## Table of substitution energy, distance to the site's neighbours and change in volume per atom: point defects in crystals that contain antimony

Unnamed-code calculations with PBEsol gave the substitution energy, distance to the site's neighbours and change in volume per atom of the 15 point defects in crystals that contain antimony set out in the table.

| crystal | crystal structure | defect | substitution energy (eV) | mean distance to neighbours (Å) | change in volume (%) |
|---|---|---|---|---|---|
| InSb | zinc blende | Sc-doped, cell of 32 atoms | -0.43 | 2.82 | -0.1 |
| Ca4In4SbAs3 | R3m | P-doped, cell of 48 atoms | -0.31 | 2.93 | -1.2 |
| CuSn2Sb3 | Cc | Ga-doped, cell of 36 atoms | -0.29 | 2.68 | -1.4 |
| Al6InSb7 | R3m | Ga-doped, cell of 56 atoms | -0.21 | 2.64 | -0.7 |
| PbSbS2Br | C2/m | Cl-doped, cell of 30 atoms | -0.17 | 2.96 | 1.8 |
| CdSnSb2 | R3m | S-doped, cell of 28 atoms | -0.01 | 2.73 | -1.4 |
| Mg2InSbN4 | Pmn2_1 | Ge-doped, cell of 32 atoms | 0.41 | 1.88 | -1.6 |
| SrZn2Sb2 | P-3m1 | Ge-doped, cell of 30 atoms | 0.57 | 2.51 | -1.7 |
| Cu3SbSe4 | I-42m | W-doped, cell of 32 atoms | 0.67 | 2.37 | -1.5 |
| Bi3SbSe3 | P2_1/m | As-doped, cell of 28 atoms | 0.73 | 2.79 | 0.3 |
| In4CdSb4S | R3m | Ge-doped, cell of 30 atoms | 0.90 | 2.61 | -1.4 |
| AlIn4Sb2P3 | R3m | Sn-doped, cell of 30 atoms | 0.99 | 2.66 | 0.0 |
| AlGaIn2SbAs3 | Pm | Hg-doped, cell of 32 atoms | 1.05 | 2.63 | 0.7 |
| SrCu2Sb2 | Cmme | Cd-doped, cell of 30 atoms | 1.21 | 2.69 | 0.1 |
| GaAlSb2 | I-42d | B-doped, cell of 40 atoms | 1.65 | 2.34 | -2.4 |

There is a general tendency in the table for a larger distance to the site's neighbours to go with a larger change in volume per atom, although it does not hold for every pair. Compare P-doped Ca4In4SbAs3 and Hg-doped AlGaIn2SbAs3. Although P-doped Ca4In4SbAs3 has the larger distance to the site's neighbours (2.93 Å, with 2.63 Å for Hg-doped AlGaIn2SbAs3), its change in volume per atom is smaller, at -1.2 % against 0.7 %.

The defects are neutral, and their energies are for atoms exchanged with the pure elements.